## Table of maximum atomic spin moment and degree of spin polarisation near the Fermi level for crystals that contain ruthenium

Below you find the maximum atomic spin moment and degree of spin polarisation near the Fermi level of 7 crystals that contain ruthenium. None of these values were measured. They were calculated with rSCAN in VASP 6.6.1. All structures had been relaxed in advance. That relaxation used PBEsol, a different method. The mean atomic mass is not a calculated result. It follows directly from the chemical formula.

```
crystal,structure,mean atomic mass (u),max. spin moment of an atom (μB),degree of spin polarisation (%)
Co2NiRu,Cm,69,1.92,35.2
RuWO5,I4mm,52,0.99,39.4
RuPbO3,cubic perovskite,71,1.50,45.4
BaSrRu2O6,Fm-3m,52,1.42,54.7
SrRu2PbO6,Fm-3m,59,1.43,61.7
NbRuO4,Cmmm,43,0.86,67.1
AlRuBi2O6,R-3,64,0.75,99.9
```

The maximum atomic spin moment and the degree of spin polarisation near the Fermi level tend to move in opposite directions. Where the maximum atomic spin moment is larger, the degree of spin polarisation near the Fermi level is usually lower. A few crystals may not follow this. Take SrRu2PbO6 and RuWO5 as a counterexample. Their maximum atomic spin moment values are 1.43 μB and 0.99 μB. Their degree of spin polarisation near the Fermi level values are 61.7 % and 39.4 %. So SrRu2PbO6 has the larger maximum atomic spin moment, but its degree of spin polarisation near the Fermi level is higher. The maximum atomic spin moment is largest for Co2NiRu. Its value is 1.92 μB. The maximum atomic spin moment is smallest for AlRuBi2O6. Its value is 0.75 μB.